For 8 films that contain gallium, band gap, electron affinity and ionisation energy were calculated with PBEsol using VASP 6.6.1. The results are tabulated below. All structures had been relaxed with r2SCAN before these calculations.

\begin{tabular}{lrrrrr}
\hline
crystal & crystal structure & film & band gap (eV) & electron affinity (eV) & ionisation energy (eV) \\
\hline
InGaZnO4(11-20) & R3m & 8.2 Å & 1.37 & 4.67 & 6.0 \\
Al2GaInN4(100) & I-4 & 11.3 Å & 0.46 & 4.46 & 4.9 \\
AgGaS2(110) & I-42d & 8.2 Å & 1.74 & 4.26 & 6.0 \\
Al2GaAs3(010) & Imm2 & 18.3 Å & 0.90 & 4.26 & 5.2 \\
GaSb(10-10) & wurtzite & 11.4 Å & 0.40 & 4.10 & 4.5 \\
Ga2SbAs(11-20) & P3m1 & 10.6 Å & 0.78 & 4.06 & 4.8 \\
AlGa2In2Sb5(11-20) & R3m & 9.0 Å & 0.70 & 3.96 & 4.7 \\
SrGaSiH(11-20) & P3m1 & 8.4 Å & 0.50 & 3.41 & 3.9 \\
\hline
\end{tabular}

The largest band gap is found for AgGaS2(110) and the smallest band gap for GaSb(10-10), at 1.74 eV and 0.40 eV. Crystals with a higher ionisation energy mostly have a larger band gap. Against this tendency, Al2GaInN4(100) has a higher ionisation energy than AlGa2In2Sb5(11-20) (4.9 eV against 4.7 eV) and still a smaller band gap (0.46 eV against 0.70 eV).